# Computed values of volume per atom and lattice parameter c for crystals with the wurtzite structure that contain oxygen

In the table that follows, 6 crystals with the wurtzite structure that contain oxygen are listed together with their volume per atom and lattice parameter c, as calculated with SevenNet-0 in SevenNet. The mean atomic mass given in the table is not a result of the calculations but follows directly from the formula.

```
crystal,mean atomic mass (u),volume per atom (Å³),c (Å)
CdO,64.20,17.0,5.855
ZnO,40.69,12.4,5.299
CuO,39.77,11.6,5.327
MnO,35.47,14.1,5.408
MgO,20.15,12.2,5.176
BeO,12.51,7.0,4.398
```

The lattice parameter c ranges from 4.398 Å for BeO to 5.855 Å for CdO. Crystals with a larger lattice parameter c tend to have a larger volume per atom as well. The tendency does not hold for CuO and ZnO. Here CuO has the larger lattice parameter c (5.327 Å, against 5.299 Å for ZnO), but its volume per atom, 11.6 Å³, is smaller than the 12.4 Å³ found for ZnO.